# Bulk modulus, Young's modulus and transverse speed of sound for a set of crystals of two elements

Below are the bulk modulus, Young's modulus and transverse speed of sound of 19 crystals of two elements. The values are results of PET-MAD-S 1.6 calculations carried out with UPET 0.3.1.

```json
[
  {"crystal": "Ta2N (P-31m)", "bulk modulus (GPa)": 240.3, "Young's modulus (GPa)": 294.68, "transverse speed of sound (km/s)": 2.7},
  {"crystal": "V2C (CdI2 type)", "bulk modulus (GPa)": 213.2, "Young's modulus (GPa)": 296.57, "transverse speed of sound (km/s)": 4.5},
  {"crystal": "WMo2 (Fmmm)", "bulk modulus (GPa)": 193.4, "Young's modulus (GPa)": 271.32, "transverse speed of sound (km/s)": 2.9},
  {"crystal": "ScN (P6_3/mmc)", "bulk modulus (GPa)": 155.0, "Young's modulus (GPa)": 177.79, "transverse speed of sound (km/s)": 4.3},
  {"crystal": "ScN (zinc blende)", "bulk modulus (GPa)": 135.6, "Young's modulus (GPa)": 126.22, "transverse speed of sound (km/s)": 3.7},
  {"crystal": "Ta2Br (C2/m)", "bulk modulus (GPa)": 135.1, "Young's modulus (GPa)": 160.83, "transverse speed of sound (km/s)": 2.2},
  {"crystal": "InCu3 (Cu3Au type)", "bulk modulus (GPa)": 113.8, "Young's modulus (GPa)": 121.07, "transverse speed of sound (km/s)": 2.2},
  {"crystal": "ScF3 (ReO3 type)", "bulk modulus (GPa)": 95.2, "Young's modulus (GPa)": 110.69, "transverse speed of sound (km/s)": 4.0},
  {"crystal": "ScTi5 (P-62m)", "bulk modulus (GPa)": 91.5, "Young's modulus (GPa)": 66.24, "transverse speed of sound (km/s)": 2.4},
  {"crystal": "ZrAg5 (P4/mmm)", "bulk modulus (GPa)": 90.2, "Young's modulus (GPa)": 81.27, "transverse speed of sound (km/s)": 1.8},
  {"crystal": "LuAg (CsCl type)", "bulk modulus (GPa)": 75.5, "Young's modulus (GPa)": 80.82, "transverse speed of sound (km/s)": 1.7},
  {"crystal": "AgS (zinc blende)", "bulk modulus (GPa)": 68.8, "Young's modulus (GPa)": 20.17, "transverse speed of sound (km/s)": 1.2},
  {"crystal": "Si3Sn (Fmm2)", "bulk modulus (GPa)": 68.2, "Young's modulus (GPa)": 85.50, "transverse speed of sound (km/s)": 3.1},
  {"crystal": "Th2Sn (I4/mcm)", "bulk modulus (GPa)": 63.8, "Young's modulus (GPa)": 68.33, "transverse speed of sound (km/s)": 1.6},
  {"crystal": "YPb2 (P6/mmm)", "bulk modulus (GPa)": 56.1, "Young's modulus (GPa)": 26.59, "transverse speed of sound (km/s)": 1.0},
  {"crystal": "Ge5Pb (I-4m2)", "bulk modulus (GPa)": 54.4, "Young's modulus (GPa)": 73.09, "transverse speed of sound (km/s)": 2.2},
  {"crystal": "PdPb4 (Ccce)", "bulk modulus (GPa)": 41.1, "Young's modulus (GPa)": 32.40, "transverse speed of sound (km/s)": 1.0},
  {"crystal": "Mg5Cd (P-62m)", "bulk modulus (GPa)": 40.8, "Young's modulus (GPa)": 53.00, "transverse speed of sound (km/s)": 2.6},
  {"crystal": "HgTe (wurtzite)", "bulk modulus (GPa)": 39.3, "Young's modulus (GPa)": 37.35, "transverse speed of sound (km/s)": 1.3}
]
```

For most crystals in the table, a higher bulk modulus corresponds to a higher Young's modulus. This does not hold for ScTi5 and Si3Sn: ScTi5 has the higher bulk modulus of the two, 91.5 GPa compared with 68.2 GPa, while its Young's modulus of 66.24 GPa is lower than the 85.50 GPa of Si3Sn. AgS and Ge5Pb form another exception. Although AgS has a higher bulk modulus than Ge5Pb (68.8 GPa and 54.4 GPa), the Young's modulus of AgS (20.17 GPa) is lower than that of Ge5Pb (73.09 GPa).